I calculated the band gaps of 8 crystals that contain oxygen with rev-vdW-DF2, using Quantum ESPRESSO, and put the results in the table below. The mean atomic mass in the table is taken from the formula and is not a calculation result.

```
crystal,structure,band gap (eV),mean atomic mass (u)
Al2Ge2O5,P-3m1,0.0,31.0
Cr3WO12,Pm,1.1,33.2
WMoO6,Pm,1.4,47.0
MgSn2O3,P4mm,1.4,51.6
MgSn2O3,P4/nmm,1.2,51.6
GaInO2,Pna2_1,1.0,54.1
Au2C2SN2O,Pm,1.6,61.8
NbPb2SbO6,Pmm2,0.6,72.5
```

I can't see any clear relation between the mean atomic mass and the band gap in this table.